Change in volume per atom and distance to the site's neighbours for a set of point defects in crystals that contain selenium

This section collects change in volume per atom and distance to the site's neighbours for 20 point defects in crystals that contain selenium. The values are results of PBE+D3(BJ) calculations carried out with VASP.

| crystal | crystal structure | defect | change in volume (%) | mean distance to neighbours (Å) |
|---|---|---|---|---|
| TiMoSe2S2 | P3m1 | Bi-doped, cell of 24 atoms | 4.32 | 2.7434 |
| WMoSe4 | P-3m1 | 25% Bi | 3.32 | 2.9207 |
| Sn4SeS7 | Cm | Br-doped, cell of 24 atoms | 2.69 | 2.8665 |
| GaIn3Se2S2 | R3m | Bi-doped, cell of 32 atoms | 1.57 | 2.9194 |
| Sn3Se4S2 | P3m1 | 25% Cl | 1.42 | 2.8485 |
| NbMoSe4 | P-6m2 | 6.25% Bi | 0.98 | 2.8901 |
| Ga2In6Se5S3 | P3m1 | 5.56% Pb | 0.90 | 2.7454 |
| Sn4Se3S5 | Pm | Bi-doped, cell of 24 atoms | 0.35 | 3.1030 |
| Ti2Se3S | P3m1 | Ta-doped, cell of 24 atoms | 0.19 | 2.5745 |
| GaInTeSe | R3m | Bi-doped, +1% biaxial strain in the (0001) plane, cell of 28 atoms | 0.18 | 2.7690 |
| HfTi4Se10 | P-3m1 | 3.33% Sb | 0.17 | 2.7921 |
| MoSe2 | P6_3/mmc | Fe-doped, cell of 24 atoms | −0.35 | 2.4541 |
| NbMoTe2Se2 | P-6m2 | 11.1% V | −0.35 | 2.5294 |
| In8Se7S | Pm | 6.25% Cd | −0.42 | 2.6783 |
| W3MoTe2Se6 | P3m1 | Sb-doped, cell of 48 atoms | −0.43 | 2.7708 |
| Hf3Se5S | P3m1 | 5% As | −0.86 | 2.6498 |
| ZrSe2 | CdI2 type | Sc-doped, cell of 27 atoms | −0.92 | 2.6886 |
| HfSe2 | CdI2 type | Nb-doped, cell of 27 atoms | −2.15 | 2.6209 |
| Sn2SeS3 | P3m1 | Ga-doped, +1% biaxial strain in the (0001) plane, cell of 24 atoms | −4.07 | 2.5239 |
| GaInSe2 | P3m1 | 25% P | −4.10 | 2.3364 |

At the upper end of the change in volume per atom column stands Bi-doped TiMoSe2S2 with 4.32 %. At the lower end stands GaInSe2 with 25% P with −4.10 %. There is a general tendency for the change in volume per atom to be larger in crystals whose distance to the site's neighbours is larger.

Against this trend, Bi-doped Sn4Se3S5 has a larger distance to the site's neighbours than Bi-doped TiMoSe2S2 (3.1030 Å versus 2.7434 Å), and still the change in volume per atom of Bi-doped Sn4Se3S5 is smaller: 0.35 % against 4.32 %. A similar distance to the site's neighbours does not imply a similar change in volume per atom here. For Bi-doped TiMoSe2S2 the distance to the site's neighbours is 2.7434 Å and the change in volume per atom 4.32 %, for Ga2In6Se5S3 with 5.56% Pb the distance to the site's neighbours is 2.7454 Å and the change in volume per atom 0.90 %.